Volume per atom and density for crystals of space group C2/m: calculated values

The following table holds calculated values of the volume per atom and density for 12 crystals of space group C2/m. The calculations were done with EAM in LAMMPS 22 Jul 2025. No calculation was needed for the mean atomic mass, since it follows from the formula.

```
crystal  volume per atom (Å³)  density (g/cm³)  mean atomic mass (u)
Fe4Ni                    11.3             8.26                    56
Fe3Ni                    11.5             8.15                    57
FeCo2Ni                  11.2             8.65                    58
Ni2Cu5                   11.7             8.83                    62
FeCo2Pd                  12.1             9.57                    70
Ti3Mo4                   16.4             7.61                    75
TiMo7                    15.8             9.44                    90
FeCo2Pt                  11.9            12.91                    92
Ag                       17.1            10.47                   108
CoWMo2                   15.1            11.97                   109
NiAu3                    15.7            17.18                   162
TaW                      16.8            18.03                   182
```

The mean atomic mass and the volume per atom broadly rise together: the crystals with a higher mean atomic mass mostly have a larger volume per atom. Against this tendency, CoWMo2 has a higher mean atomic mass than Ti3Mo4 (109 u against 75 u) and still a smaller volume per atom (15.1 Å³ against 16.4 Å³). Of all crystals listed, Ag has the largest volume per atom, at 17.1 Å³, and FeCo2Ni the smallest, at 11.2 Å³.